Computed minimum optical phonon frequency, mean nearest-neighbour distance and maximum zone-centre phonon frequency without LO shift of selected crystals that contain mercury

The table lists the minimum optical phonon frequency, mean nearest-neighbour distance and maximum zone-centre phonon frequency without LO shift of 11 crystals that contain mercury, calculated with MACE-MPA-0 in MACE 0.3.16.

```
crystal,min. optical phonon at Γ (cm⁻¹),mean nearest-neighbour distance (Å),"max. phonon at Γ, no LO shift (cm⁻¹)"
Ca2HgB2O6 (R-3m),-182,1.676,1177.37
HgPt3O6 (Cmmm),71,2.061,590.08
Zn3HgS4 (P3m1),33,2.383,314.55
CdHgS2 (P-4m2),33,2.583,255.39
CaCdHg6S8 (P-42m),20,2.602,275.64
InAgHg2Se4 (Cm),18,2.651,191.96
Cd3HgTe2S2 (P3m1),23,2.673,245.91
Mn5HgTe6 (P3m1),18,2.792,170.84
MgHg2Te3 (P3m1),23,2.851,234.66
HgPd (P4/mmm),111,2.886,141.23
Hg2Sn2Te3Se (P4/mmm),-70,3.059,99.19
```

- Among the listed crystals, the mean nearest-neighbour distance is largest for Hg2Sn2Te3Se (3.059 Å) and smallest for Ca2HgB2O6 (1.676 Å).
- For most pairs of crystals in the table, the one with the larger mean nearest-neighbour distance has the lower maximum zone-centre phonon frequency without LO shift.
- One deviation concerns CaCdHg6S8 and CdHgS2: with 2.602 Å against 2.583 Å, CaCdHg6S8 has the larger mean nearest-neighbour distance, yet its maximum zone-centre phonon frequency without LO shift, 275.64 cm⁻¹, is higher than the 255.39 cm⁻¹ of CdHgS2.

In this table, a negative frequency represents an imaginary frequency, which shows that the structure is not stable in this configuration.